Table of maximum gap near the Fermi level, change in volume per atom and distance to the site's neighbours for point defects in crystals that contain oxygen

This table gives the maximum gap near the Fermi level, change in volume per atom and distance to the site's neighbours of 6 point defects in crystals that contain oxygen as calculated with CAM-B3LYP in the unnamed code.

```
crystal  crystal structure                      defect  max. gap near the Fermi level (eV)  change in volume (%)  mean distance to neighbours (Å)
HfO2              P4_2/nmc                     12.5% W                               6.078                  −1.6                             2.01
Ta2O5                 Cmmm  Cr-doped, cell of 28 atoms                               5.673                  −1.5                             1.87
Nb2O5                 C2/c  Au-doped, cell of 42 atoms                               5.992                  −0.9                             1.97
Bi2SeO2             I4/mmm                      10% In                               3.879                  −0.5                             2.30
GeO2              P4_12_12  Se-doped, cell of 24 atoms                               7.360                  −0.3                             1.82
KNbO3                 P4mm   S-doped, cell of 40 atoms                               4.936                   4.1                             2.34
```

The distance to the site's neighbours spans from 1.82 Å for Se-doped GeO2 to 2.34 Å for S-doped KNbO3. In most pairs of crystals, the one with the larger maximum gap near the Fermi level has the smaller distance to the site's neighbours. Compare HfO2 with 12.5% W with Cr-doped Ta2O5: although HfO2 with 12.5% W has the larger maximum gap near the Fermi level, 6.078 eV as opposed to 5.673 eV, its distance to the site's neighbours (2.01 Å) is larger than that of Cr-doped Ta2O5 (1.87 Å).